This table summarises the volume per atom and formation energy of 12 crystals that contain silicon. The values are not measured but were calculated with MS2 in VASP 6.6.1.

| crystal | structure | volume per atom (Å³) | formation energy (eV/atom) |
|---|---|---|---|
| Si3N4 | I-43d | 9.5 | −1.0882 |
| Hf2WSiO8 | P2 | 10.6 | −2.8540 |
| Hf2SiGeO8 | I-4m2 | 11.1 | −3.0711 |
| YSc2AlSi4O14 | C2 | 11.4 | −3.2495 |
| RuSi | CsCl type | 12.4 | −0.5815 |
| WSi2 | I4/mmm | 13.3 | −0.2119 |
| Pt2SiGe | P4mm | 14.9 | −0.4548 |
| NbMoSi | P-62m | 15.3 | −0.4897 |
| SiGe | P3m1 | 21.4 | 0.0438 |
| SiSn | P-3m1 | 26.8 | 0.2649 |
| SiSn3 | P-4m2 | 30.8 | 0.1362 |
| Cs2PtSi2 | P-3m1 | 44.4 | 0.1114 |

- A larger volume per atom is, for the most part, accompanied by a higher formation energy.
- YSc2AlSi4O14 departs from this trend. Its volume per atom is larger than that of Si3N4 (11.4 Å³ against 9.5 Å³), yet its formation energy is lower (−3.2495 eV/atom against −1.0882 eV/atom).
- Separating out the 3 crystals that contain oxygen gives a mean formation energy of −3.0582 eV/atom for this group and −0.2522 eV/atom for the others.